Table of crystals that contain caesium with band gap and maximum atomic spin moment

We calculate band gap and maximum atomic spin moment for 6 crystals that contain caesium with PW91, running VASP 6.6.1, and list the results below. We take structures that were relaxed beforehand with PBE, not with the method of these calculations. We take the mean atomic mass from the formula, not from the calculations.

```
crystal            mean atomic mass (u)  band gap (eV)  max. spin moment of an atom (μB)
Cs2TlMoF6 (Fm-3m)                    68           1.71                              2.52
Cs2CdMoF6 (Fm-3m)                    59           0.00                              1.67
Cs4CrPtF12 (R-3m)                    56           0.00                              1.89
Cs2ZnMoF6 (Fm-3m)                    54           0.00                              1.67
Cs2NaMoF6 (Fm-3m)                    50           1.86                              2.52
Cs2LiMoF6 (Fm-3m)                    48           1.83                              2.52
```

The table shows the band gap mostly following the maximum atomic spin moment: larger maximum atomic spin moment, larger band gap.